Crystals of space group P3m1 that contain nitrogen, calculated c-axis phonon-limited resistivity at 300 K, c-axis Drude plasma energy and shear modulus

Below are the c-axis phonon-limited resistivity at 300 K, c-axis Drude plasma energy and shear modulus of 9 crystals of space group P3m1 that contain nitrogen, as calculated using r2SCAN in the unnamed code.

```
crystal	c-axis phonon-limited resistivity at 300 K (μΩ cm)	c-axis Drude plasma energy (eV)	shear modulus (GPa)
NbMoN	31.73	7.30	84
ZrNbN	22.80	3.51	107
ZrWN	20.03	5.50	122
HfNbN	25.38	3.17	122
TiMoN	17.23	5.24	130
TaVN	15.70	5.63	132
TiVCN	19.52	3.80	151
ZrHfCN	19.96	5.66	152
HfNbCN	18.32	3.90	160
```

There is a general tendency for the c-axis phonon-limited resistivity at 300 K to be lower where the shear modulus is higher. ZrHfCN and TiMoN are an exception: the shear modulus of ZrHfCN is higher (152 GPa against 130 GPa), but its c-axis phonon-limited resistivity at 300 K of 19.96 μΩ cm is higher than that of TiMoN (17.23 μΩ cm). Averaged over the 3 crystals that contain carbon, the shear modulus is 154 GPa. For the others the mean is 116 GPa. HfNbCN shows the highest shear modulus in the table, at 160 GPa, whilst NbMoN shows the lowest, at 84 GPa.